# Tabulated bulk modulus, longitudinal speed of sound and formation energy for crystals that contain zirconium

Calculated values of the bulk modulus, longitudinal speed of sound and formation energy are given below for 10 crystals that contain zirconium. They were obtained with PET-OMat-S, using UPET.

<table>
<tr><th>crystal</th><th>structure</th><th>bulk modulus (GPa)</th><th>longitudinal speed of sound (km/s)</th><th>formation energy (eV/atom)</th></tr>
<tr><td>LuZrHf2</td><td>Pmm2</td><td>83.4</td><td>3.788</td><td>0.045</td></tr>
<tr><td>ScZrHf2</td><td>Pmm2</td><td>88.3</td><td>4.228</td><td>-0.003</td></tr>
<tr><td>Zr2TaC</td><td>P6_3/mmc</td><td>148.0</td><td>4.938</td><td>-0.346</td></tr>
<tr><td>Zr2Hf4TiIrSi8</td><td>Pm</td><td>150.0</td><td>5.453</td><td>-0.728</td></tr>
<tr><td>Zr3CN</td><td>R3c</td><td>176.3</td><td>6.773</td><td>-1.096</td></tr>
<tr><td>ZrSi3Ge2N8</td><td>R-3m</td><td>212.0</td><td>9.127</td><td>-0.609</td></tr>
<tr><td>ScZrN2</td><td>Pmmn</td><td>214.9</td><td>8.500</td><td>-1.934</td></tr>
<tr><td>Zr2Si3GeN8</td><td>R-3m</td><td>228.8</td><td>7.926</td><td>-0.793</td></tr>
<tr><td>ZrHfRuN3</td><td>P2_1/m</td><td>232.3</td><td>6.236</td><td>-1.108</td></tr>
<tr><td>ZrHf2TiN4</td><td>P2/m</td><td>244.2</td><td>6.516</td><td>-1.785</td></tr>
</table>

The formation energy ranges from -1.934 eV/atom for ScZrN2 to 0.045 eV/atom for LuZrHf2. As a rule, though not without exceptions, the crystals with the higher formation energies are those with the lower bulk moduli. Comparison of ZrHfRuN3 with ScZrN2 shows a departure from this pattern. The formation energy of ZrHfRuN3 is higher (-1.108 eV/atom compared with -1.934 eV/atom), whereas its bulk modulus is higher (232.3 GPa compared with 214.9 GPa). The mean formation energy is -1.221 eV/atom among the 6 crystals that contain nitrogen and -0.258 eV/atom among the remaining ones.